The table below lists the mean nearest-neighbour distance, ionisation energy, surface energy and band gap of 11 films with (10-10) faces. All values were calculated with r2SCAN+rVV10 in the unnamed plane-wave code.

| crystal | crystal structure | film | mean nearest-neighbour distance (Å) | ionisation energy (eV) | surface energy (J/m²) | band gap (eV) |
|---|---|---|---|---|---|---|
| ZrGe2O6(10-10) | P-31m | 12.7 Å | 1.8600 | 7.47 | 1.903 | 3.39 |
| AlInO3(10-10) | P6_3/mmc | 11.3 Å | 1.9051 | 5.78 | 1.382 | 1.89 |
| SiGe2Pb3C6(10-10) | P31m | 5.2 Å | 1.8702 | 4.68 | 1.115 | 0.20 |
| AlP(10-10) | wurtzite | 6.7 Å | 2.2961 | 5.99 | 1.009 | 2.15 |
| AlInCu2O4(10-10) | P-3m1 | 5.4 Å | 1.8652 | 4.97 | 0.930 | 0.86 |
| SrNiO3(10-10) | P6_3mc | 4.6 Å | 1.9879 | 4.18 | 0.912 | 1.50 |
| K2Ge2Pb2O7(10-10) | P-3 | 10.0 Å | 1.9539 | 5.05 | 0.787 | 2.82 |
| In6SbAs2P3(10-10) | P31m | 19.2 Å | 2.5764 | 5.02 | 0.647 | 0.87 |
| Ba4CdHgSn2(10-10) | R-3m | 3.5 Å | 3.3579 | 2.59 | 0.610 | 0.24 |
| CdS(10-10) | wurtzite | 10.7 Å | 2.4786 | 6.21 | 0.529 | 1.84 |
| SnPb2Te2Se(10-10) | P-3m1 | 7.8 Å | 2.9419 | 4.96 | 0.453 | 0.81 |

Where the band gap is larger, the ionisation energy is mostly higher too. K2Ge2Pb2O7(10-10) and CdS(10-10) run against this tendency. K2Ge2Pb2O7(10-10) has the larger band gap (2.82 eV against 1.84 eV), yet its ionisation energy is lower (5.05 eV against 6.21 eV).

The band gap ranges from 0.20 eV for SiGe2Pb3C6(10-10) to 3.39 eV for ZrGe2O6(10-10). Averaged over the 5 crystals that contain oxygen, the band gap is 2.09 eV. The remaining crystals average 1.02 eV.